# Computed defect formation energy and maximum shift of a host atom for a set of point defects in crystals that contain boron

In this example we consider 17 point defects in crystals that contain boron. For each of them the defect formation energy and maximum shift of a host atom were calculated at the PBEsol level using GPAW 26.7.0, and the results are collected in the following table.

```
crystal   crystal structure                                     defect  defect formation energy (eV)  max. shift of a host atom (Å)
AlB3P4                P-43m           P interstitial, cell of 33 atoms                           3.2                          1.653
SrHfB2C2              P-3m1               Sr vacancy, cell of 23 atoms                          -1.1                          0.019
CeB6                  Pm-3m               Ce vacancy, cell of 27 atoms                           1.2                          0.009
BN                 wurtzite           B interstitial, cell of 37 atoms                          14.7                          0.794
BaIr2B2              I4/mmm           C interstitial, cell of 26 atoms                           0.5                          0.517
GaB2As3                P3m1           H interstitial, cell of 25 atoms                           1.1                          0.423
MgHfB4                 Pmmm           H interstitial, cell of 25 atoms                           0.9                          0.100
NaPt3B               P6/mmm           B interstitial, cell of 31 atoms                          -0.1                          0.097
Fe2B                 I4/mcm         B-on-Fe antisite, cell of 24 atoms                           2.9                          0.163
B6P                    R-3m  B vacancy (next to 6 B), cell of 27 atoms                           4.6                          0.221
AlMoB                  Cmcm                B vacancy, cell of 29 atoms                           1.3                          0.115
MnB2                 P6/mmm           H interstitial, cell of 25 atoms                           2.0                          0.076
NaBS2                P2_1/c               Na vacancy, cell of 31 atoms                           3.2                          0.572
B6AsP5                   Cm          As interstitial, cell of 25 atoms                           8.3                          1.219
WMoB4                 P-3m1  B vacancy (site 3 of 4), cell of 47 atoms                           2.8                          0.055
NaBH4              P4_2/nmc                H vacancy, cell of 23 atoms                           2.0                          0.151
MgScB4                 Pmmm           B interstitial, cell of 25 atoms                           3.4                          0.742
```

In most cases, a crystal whose defect formation energy is higher also has a maximum shift of a host atom that is larger. The tendency does not hold for every pair. Compare the B vacancy in WMoB4 and the C interstitial in BaIr2B2: the B vacancy in WMoB4 has the higher defect formation energy (2.8 eV against 0.5 eV), while its maximum shift of a host atom is smaller (0.055 Å against 0.517 Å). Among these crystals, the maximum shift of a host atom is largest for the P interstitial in AlB3P4 and smallest for the Ce vacancy in CeB6, with values of 1.653 Å and 0.009 Å respectively. In what follows, the defects carry no charge. Their energies assume that atoms are exchanged with the pure elements.